Crystals of two elements: calculated density and volume per atom

Calculations with PBE in VASP provided the density and volume per atom of 8 crystals of two elements, which are listed in the table below. The column with the mean atomic mass is derived from the formula and not from any calculation.

\begin{tabular}{lrrrr}
\hline
crystal & structure & density (g/cm³) & mean atomic mass (u) & volume per atom (Å³) \\
\hline
PC & P-3m1 & 2.5 & 21.5 & 14.1 \\
Al3P5 & Pm-3m & 3.0 & 29.5 & 16.1 \\
ScS4 & P4/mcc & 2.8 & 34.6 & 20.6 \\
Si3Ge & Im-3m & 3.8 & 39.2 & 17.0 \\
RbAl3 & Cu3Au type & 2.7 & 41.6 & 25.9 \\
Si2As & I4/mmm & 4.4 & 43.7 & 16.4 \\
Zn3Br2 & P-3m1 & 4.7 & 71.2 & 25.1 \\
Pt2C3 & R-3c & 12.2 & 85.2 & 11.6 \\
\hline
\end{tabular}

Here the density varies without clear regard to the volume per atom. A crystal's density follows from two quantities: the mean atomic mass and the volume per atom. Dividing the first, in u, by the second, in Å³, and multiplying by 1.6605 yields g/cm³. The volume per atom ranges from 11.6 Å³ for Pt2C3 to 25.9 Å³ for RbAl3.